Below, 7 crystals of space group P-3m1 that contain oxygen are compared by their minimum direct gap and lattice parameter a, each calculated with PBEsol+U as implemented in SIESTA 5.4.2. Not all of these crystals need be possible to make, and calculations of this kind cannot settle the question. Some exist only on paper.

```
crystal     minimum direct gap (eV)  a (Å)
AlIn2Cu3O6                     1.36   3.16
AlGaCu2O4                      2.61   2.92
GaInCu2O4                      1.40   3.15
ScIn2Cu3O6                     1.22   3.28
AlInCu2O4                      1.73   3.09
GaIn2Cu3O6                     1.19   3.21
ScAlCu2O4                      2.69   3.03
```

In this set the minimum direct gap and the lattice parameter a pull in opposite directions: where the minimum direct gap is larger, the lattice parameter a is mostly smaller. Not every crystal follows this pattern. Compare ScIn2Cu3O6 and GaIn2Cu3O6, whose minimum direct gap values are 1.22 eV and 1.19 eV, respectively. Although the minimum direct gap of ScIn2Cu3O6 is larger, its lattice parameter a (3.28 Å) is larger than that of GaIn2Cu3O6 (3.21 Å). Taken as a group, the 4 crystals that contain aluminium show a mean lattice parameter a of 3.05 Å. For the remaining crystals the mean is 3.21 Å.